# A look at the formation energy, product of resistivity and mean free path, basal-plane Drude plasma energy and basal-plane phonon-limited resistivity at 300 K of crystals that contain zirconium

Using the unnamed code and r2SCAN, I worked out the formation energy, product of resistivity and mean free path, basal-plane Drude plasma energy and basal-plane phonon-limited resistivity at 300 K of 14 crystals that contain zirconium. The results are gathered in the table.

<table>
<tr><th>crystal</th><th>formation energy (eV/atom)</th><th>resistivity × mean free path (×10⁻¹⁶ Ω m²)</th><th>basal-plane Drude plasma energy (eV)</th><th>basal-plane phonon-limited resistivity at 300 K (μΩ cm)</th></tr>
<tr><td>ZrHfCN (R3m)</td><td>−1.57</td><td>10.7</td><td>6.791</td><td>11.8</td></tr>
<tr><td>Zr2CN (P4/mmm)</td><td>−1.56</td><td>11.6</td><td>6.037</td><td>15.4</td></tr>
<tr><td>Zr3C2N (I4/mmm)</td><td>−1.40</td><td>14.1</td><td>5.439</td><td>15.7</td></tr>
<tr><td>Zr2HfN3 (P-3m1)</td><td>−1.93</td><td>7.4</td><td>8.361</td><td>16.9</td></tr>
<tr><td>Zr2AlSb3 (P-4m2)</td><td>−0.65</td><td>22.8</td><td>4.466</td><td>22.0</td></tr>
<tr><td>ZrTaC2 (P4/mmm)</td><td>−0.91</td><td>10.0</td><td>6.345</td><td>22.7</td></tr>
<tr><td>ZrNbC2 (R-3m)</td><td>−0.91</td><td>10.9</td><td>5.594</td><td>24.4</td></tr>
<tr><td>ZrCu2Si2 (I4/mmm)</td><td>−0.50</td><td>29.2</td><td>2.969</td><td>24.5</td></tr>
<tr><td>ZrRu2Si2 (I4/mmm)</td><td>−0.84</td><td>13.3</td><td>4.519</td><td>27.0</td></tr>
<tr><td>Zr2CuSb3 (P-4m2)</td><td>−0.53</td><td>23.2</td><td>4.161</td><td>29.3</td></tr>
<tr><td>Zr2Si (I4/mcm)</td><td>−0.84</td><td>19.4</td><td>2.802</td><td>31.7</td></tr>
<tr><td>ZrS (NiAs type)</td><td>−1.78</td><td>19.6</td><td>3.724</td><td>39.4</td></tr>
<tr><td>ZrTaGe2 (P4/mmm)</td><td>−0.38</td><td>14.0</td><td>4.239</td><td>59.2</td></tr>
<tr><td>Zr2Ni (I4/mcm)</td><td>−0.31</td><td>14.5</td><td>3.285</td><td>74.5</td></tr>
</table>

If I sort the table by basal-plane phonon-limited resistivity at 300 K, Zr2Ni comes out on top at 74.5 μΩ cm and ZrHfCN at the bottom at 11.8 μΩ cm. As a rule of thumb, the basal-plane phonon-limited resistivity at 300 K and the basal-plane Drude plasma energy pull in opposite directions here: where the basal-plane phonon-limited resistivity at 300 K is higher, the basal-plane Drude plasma energy tends to be lower. The rule does not hold for ZrTaGe2 compared with ZrCu2Si2. Its basal-plane phonon-limited resistivity at 300 K is higher (59.2 μΩ cm versus 24.5 μΩ cm), but its basal-plane Drude plasma energy is higher (4.239 eV versus 2.969 eV). On average, the basal-plane phonon-limited resistivity at 300 K is 14.9 μΩ cm for the 4 crystals that contain nitrogen and 35.5 μΩ cm for the rest. With a basal-plane phonon-limited resistivity at 300 K of 24.4 μΩ cm for ZrNbC2 and 24.5 μΩ cm for ZrCu2Si2, the two are nearly alike in that respect. Their basal-plane Drude plasma energies, 5.594 eV and 2.969 eV, are not.